Below, 12 sheets that contain selenium are compared by their effective electron mass and in-plane Young's modulus, each calculated with PBE as implemented in VASP.

<table>
<tr><th>crystal</th><th>electron mass (mₑ)</th><th>in-plane Young's modulus (N/m)</th></tr>
<tr><td>WMoSeS3</td><td>0.423</td><td>125</td></tr>
<tr><td>Mo2TeSe3</td><td>0.630</td><td>96</td></tr>
<tr><td>GeSb2Te2Se2</td><td>0.105</td><td>82</td></tr>
<tr><td>BiPTe2Se</td><td>0.085</td><td>69</td></tr>
<tr><td>PtSe2</td><td>0.285</td><td>67</td></tr>
<tr><td>BiSbSe3</td><td>0.114</td><td>63</td></tr>
<tr><td>Sb2Te2Se</td><td>0.099</td><td>62</td></tr>
<tr><td>BiAsTeSe2</td><td>0.090</td><td>57</td></tr>
<tr><td>GaInSeS</td><td>0.204</td><td>56</td></tr>
<tr><td>GaInSe2</td><td>0.169</td><td>54</td></tr>
<tr><td>In2SeS</td><td>0.213</td><td>49</td></tr>
<tr><td>SbAsTe2Se</td><td>0.111</td><td>7</td></tr>
</table>

For these crystals, the effective electron mass and the in-plane Young's modulus appear to vary independently of each other. Among these crystals, WMoSeS3 has the highest in-plane Young's modulus at 125 N/m, while SbAsTe2Se has the lowest at 7 N/m.